The following table gives volume per atom, formation energy and density of states near the Fermi level for 10 crystals of space group P3m1. The values were obtained from PBEsol calculations performed with VASP. The calculations say nothing about whether each of these crystals can be produced. A number of them exist on paper only.

```
crystal        volume per atom (Å³)  formation energy (eV/atom)  DOS within 0.2 eV of the Fermi level (states/eV per atom)
TiTa                          17.38                      0.1595                                                      1.451
ZrTaC                         14.95                     -0.5942                                                      0.968
Al3CoRh4                      13.27                     -0.4632                                                      0.662
Al3CuIrMo3                    15.44                     -0.0881                                                      0.541
InCu2Pd2SnBi2                 20.22                     -0.1917                                                      0.353
TaMoCN                        10.52                     -0.5566                                                      0.260
ZrHfWC3                       11.59                     -0.6674                                                      0.253
GaInSbP3                      24.19                      0.0506                                                      0.159
MnCdO2                        14.56                     -1.1123                                                      0.132
Al2BSbAs2                     21.75                      0.1161                                                      0.105
```

Among the crystals listed, GaInSbP3 has the largest volume per atom (24.19 Å³) and TaMoCN the smallest (10.52 Å³). The table shows a tendency for formation energy and volume per atom to increase together: where the formation energy is higher, the volume per atom is mostly larger. TaMoCN and MnCdO2 run against this tendency. The formation energy of TaMoCN is higher (-0.5566 eV/atom against -1.1123 eV/atom), yet its volume per atom is smaller (10.52 Å³ against 14.56 Å³). A further exception concerns TiTa and GaInSbP3. TiTa has the higher formation energy (0.1595 eV/atom against 0.0506 eV/atom), yet its volume per atom (17.38 Å³) is smaller than that of GaInSbP3 (24.19 Å³). The 3 crystals that contain carbon have a mean volume per atom of 12.35 Å³, compared with 18.12 Å³ for the rest.